# Comparing density and volume per atom among crystals of space group P3m1

The table below lists the calculated density and volume per atom of 13 crystals of space group P3m1, obtained with PBE+D3(BJ) in CP2K. The mean atomic mass in the table requires no calculation, since it follows from the formula.

\begin{tabular}{lrrr}
\hline
crystal & mean atomic mass (u) & density (g/cm³) & volume per atom (Å³) \\
\hline
LiBO2 & 12.44 & 2.8 & 7.43 \\
LiBS2 & 20.47 & 2.3 & 14.61 \\
Al2PN & 24.74 & 2.8 & 14.87 \\
Al2InBP4 & 37.94 & 3.3 & 19.23 \\
LiBSe2 & 43.92 & 4.1 & 17.62 \\
Al2GaAs3 & 58.08 & 4.2 & 22.84 \\
AlGaSbP & 62.36 & 4.2 & 24.62 \\
AlGa2As3 & 65.20 & 4.7 & 23.08 \\
LiBTe2 & 68.24 & 5.0 & 22.57 \\
AlIn2As3 & 80.23 & 5.0 & 26.65 \\
Cd2SeS & 83.96 & 5.1 & 27.27 \\
In4Sb3P & 106.94 & 5.4 & 32.88 \\
ZnHgTeSe & 118.14 & 6.8 & 28.87 \\
\hline
\end{tabular}

There is a general trend for the volume per atom to be larger where the mean atomic mass is higher. LiBTe2 does not fit this tendency: its mean atomic mass is higher than that of AlGaSbP (68.24 u against 62.36 u), yet its volume per atom is smaller (22.57 Å³ against 24.62 Å³). Taken as a group, the 4 crystals that contain lithium show a mean volume per atom of 15.56 Å³. For the remaining crystals the mean is 24.48 Å³.